## Volume per atom and formation energy of crystals of space group P-4m2

For 10 crystals of space group P-4m2, the table gives the volume per atom and formation energy that PBEsol calculations in the unnamed plane-wave code yield.

```
crystal        volume per atom (Å³)  formation energy (eV/atom)
Hf4Ti2SiGeO16                11.614                     -3.0862
Cr3AgN                       11.778                     -0.0601
TaBiO4                       12.220                     -2.0384
Ti2Al2Cu2PtIr                13.929                     -0.6898
NbIr2Mo5                     15.326                     -0.1592
Nb5VAs2                      15.872                     -0.4017
Hf2SiGeS2                    16.528                     -1.2134
HfTiSe4                      21.799                     -0.8970
ZnSnS2                       25.024                     -0.3962
Cs3TlSn2Cl12                 29.782                     -1.4707
```

The data give no clear link between the formation energy and the volume per atom. With 11.614 Å³ and 11.778 Å³, Hf4Ti2SiGeO16 and Cr3AgN almost match in volume per atom, yet they reach a formation energy of -3.0862 eV/atom and -0.0601 eV/atom.